**Maximum gap near the Fermi level and substitution energy of point defects in crystals that contain lead**

Tabulated are calculated maximum gap near the Fermi level and substitution energy (PBE, GPAW) for 7 point defects in crystals that contain lead.

| crystal | crystal structure | defect | max. gap near the Fermi level (eV) | substitution energy (eV) |
|---|---|---|---|---|
| SrTi2PbO6 | P4mm | Na-doped, cell of 40 atoms | 1.791 | 4.134 |
| MgSn2PbO6 | R3 | Cl-doped, cell of 30 atoms | 1.493 | 2.789 |
| Pb2SeS | R-3m | P-doped, cell of 28 atoms | 0.328 | 1.480 |
| PbF2 | fluorite | Si-doped, cell of 24 atoms | 2.793 | 1.002 |
| Pb5Se3S2 | C2/m | Bi-doped, cell of 30 atoms | 0.294 | 0.913 |
| MgPbSeS | R3m | Cl-doped, cell of 28 atoms | 0.748 | 0.269 |
| ZrTiPb2O6 | Pmm2 | F-doped, cell of 30 atoms | 2.603 | -0.191 |

The substitution energy ranges from -0.191 eV for F-doped ZrTiPb2O6 to 4.134 eV for Na-doped SrTi2PbO6. Across the table, the maximum gap near the Fermi level gives little indication of the substitution energy. The mean substitution energy is 2.244 eV for the 3 crystals that contain oxygen and 0.916 eV for all others. Energies are given for neutral defects, referenced to the pure elements for exchanged atoms.